## Band gaps of crystals that contain cadmium

The table lists the band gaps of 15 crystals that contain cadmium, calculated with PW91 in VASP. Structures were not relaxed with the method used here but earlier, with PBEsol. One column is not a calculated result: the mean atomic mass, which is fixed by the formula.

| crystal | structure | band gap (eV) | mean atomic mass (u) |
|---|---|---|---|
| MnCdSeS | R3m | 0.00 | 69.59 |
| CdPtCl6 | R-3 | 1.42 | 65.02 |
| ZnCd7S8 | P3m1 | 1.25 | 69.30 |
| CdHgS2 | P3m1 | 0.26 | 94.28 |
| CdAs | Pbca | 0.18 | 93.67 |
| HfCd2SnO6 | Cm | 1.59 | 61.80 |
| ZnCdSeS | R3m | 1.20 | 72.21 |
| CaCd2BiAs | P3m1 | 0.00 | 109.76 |
| CdSO4 | Pmn2_1 | 3.40 | 34.74 |
| Zn5CdTe5S | P3m1 | 0.32 | 92.45 |
| Cd2Co | Fddd | 0.00 | 94.58 |
| Cd7Pd | Pmm2 | 0.00 | 111.66 |
| CdPb2SeS2 | P-3m1 | 0.55 | 111.65 |
| ZnCdTe2 | I-42d | 0.98 | 108.25 |
| ZnCd3Se4 | P3m1 | 0.68 | 89.81 |

A higher mean atomic mass mostly goes with a smaller band gap in this table. Against this tendency, ZnCdTe2 has a higher mean atomic mass than MnCdSeS (108.25 u against 69.59 u) and still a larger band gap (0.98 eV against 0.00 eV).